The table covers 12 crystals with the Heusler structure. For each one it lists the lattice parameter a, Fermi velocity and density of states near the Fermi level, as calculated in SIESTA 5.4.2 with WC.

| crystal | a (Å) | mean Fermi velocity (×10⁵ m/s) | DOS within 0.2 eV of the Fermi level (states/eV per atom) |
|---|---|---|---|
| TiAlNi2 | 5.84 | 3.1 | 0.85 |
| AlNi2W | 5.87 | 4.0 | 0.65 |
| CoCu2Sn | 5.98 | 3.7 | 0.81 |
| LiPd2Ge | 6.02 | 7.2 | 0.44 |
| ZrZnCu2 | 6.10 | 5.6 | 0.32 |
| MgNi2Sn | 6.12 | 6.3 | 0.51 |
| MgNi2Sb | 6.13 | 6.0 | 0.44 |
| LiPd2Sb | 6.33 | 8.0 | 0.40 |
| Mg2ZnPd | 6.38 | 11.5 | 0.29 |
| LiMg2Pd | 6.44 | 8.4 | 0.40 |
| InAg2Au | 6.60 | 13.7 | 0.26 |
| LaInCu2 | 6.76 | 5.4 | 0.38 |

Here lattice parameter a and density of states near the Fermi level tend to go in opposite directions: where the lattice parameter a is larger, the density of states near the Fermi level is mostly lower. LiPd2Sb and ZrZnCu2 run against this: LiPd2Sb has the larger lattice parameter a (6.33 Å against 6.10 Å), yet its density of states near the Fermi level is higher (0.40 states/eV per atom against 0.32 states/eV per atom). The lattice parameter a runs from 5.84 Å for TiAlNi2 up to 6.76 Å for LaInCu2.